**Computed band gap and effective hole mass across crystals of two elements**

This table brings together the band gap and effective hole mass of 7 crystals of two elements. The numbers come from calculations with r2SCAN+rVV10 in VASP 6.6.1.

| crystal | band gap (eV) | hole mass (mₑ) |
|---|---|---|
| ZrO2 (rutile) | 4.099 | 1.892 |
| HgO (P3_121) | 1.345 | 1.525 |
| SiC (wurtzite) | 2.607 | 0.695 |
| MoSe2 (P6_3/mmc) | 0.978 | 0.924 |
| As3N5 (Imm2) | 1.623 | 1.397 |
| Ta2O5 (Cmmm) | 2.640 | 2.092 |
| Mg2Ge (antifluorite) | 0.392 | 0.201 |

The band gap spans from 0.392 eV for Mg2Ge up to 4.099 eV for ZrO2. There is a general tendency for a larger band gap to come with a larger effective hole mass, with some exceptions. Compare HgO with SiC: the effective hole mass is larger for HgO (1.525 mₑ against 0.695 mₑ), while the band gap is smaller (1.345 eV against 2.607 eV).